### Table of gap between filled and empty levels and maximum atomic spin moment for point defects in crystals that contain silicon

Below are the gap between filled and empty levels and maximum atomic spin moment of 10 point defects in crystals that contain silicon. None of these numbers are measured. They come from rSCAN calculations done in VASP. For the structures themselves, a relaxation with PBEsol was done first, and these calculations start from it.

```
crystal    crystal structure                                                               defect  gap between filled and empty levels (eV)  max. spin moment of an atom (μB)
HfSiC2                  P3m1                                           La-doped, cell of 48 atoms                                       0.7                              0.38
Li2MnSiO4              I-42m                                  Si-on-Mn antisite, cell of 32 atoms                                       0.9                              4.46
Li2TiSiO5             P4/nmm                                  Li-on-Ti antisite, cell of 36 atoms                                       0.1                              1.11
SiGe2SnO8                 C2                                           Al-doped, cell of 24 atoms                                       0.2                              0.28
SiGe5N8                   Pm                           Ge vacancy (site 1 of 5), cell of 27 atoms                                       0.0                              0.79
Si2GeN4                 Imma                                                              6.25% C                                       0.0                              0.30
SiGeO4                  Cmmm  Ge vacancy, +2% biaxial strain in the (001) plane, cell of 23 atoms                                       0.0                              0.53
SiO2                      P1                                           Ga-doped, cell of 24 atoms                                       0.0                              0.21
SiGe                    Pmma                                           Ta-doped, cell of 32 atoms                                       0.0                              0.54
SiC                 wurtzite                                     C interstitial, cell of 37 atoms                                       0.4                              0.37
```

I could not see any consistent connection between the gaps between filled and empty levels and the maximum atomic spin moments in this set. The mean gap between filled and empty levels is 0.0 eV for the 5 crystals that contain germanium and 0.4 eV for all the others.